Below are surface energy and mean nearest-neighbour distance of 7 films with (0001) faces. All values come from CHGNet 0.3.0+D3(BJ) calculations in the chgnet package.

```
crystal       crystal structure    film  surface energy (J/m²)  mean nearest-neighbour distance (Å)
Ga2Se3(0001)             P6_122   9.6 Å                   0.25                                2.415
Te(0001)                 P3_121   6.0 Å                   0.35                                2.975
LiNbO3(0001)                R-3  18.9 Å                   0.49                                1.933
Ga2O3(0001)                R-3c   9.0 Å                   0.90                                1.887
In2O3(0001)                R-3c   4.9 Å                   1.06                                2.051
Ge3N4(0001)              P6_3/m   6.2 Å                   1.63                                1.804
Si3N4(0001)              P6_3/m   7.3 Å                   2.67                                1.687
```

A larger mean nearest-neighbour distance generally goes with a lower surface energy in this set. An exception: the mean nearest-neighbour distance of Te(0001) is larger than that of Ga2Se3(0001) (2.975 Å against 2.415 Å), whereas its surface energy is higher (0.35 J/m² against 0.25 J/m²). The largest mean nearest-neighbour distance is found for Te(0001) and the smallest mean nearest-neighbour distance for Si3N4(0001), at 2.975 Å and 1.687 Å.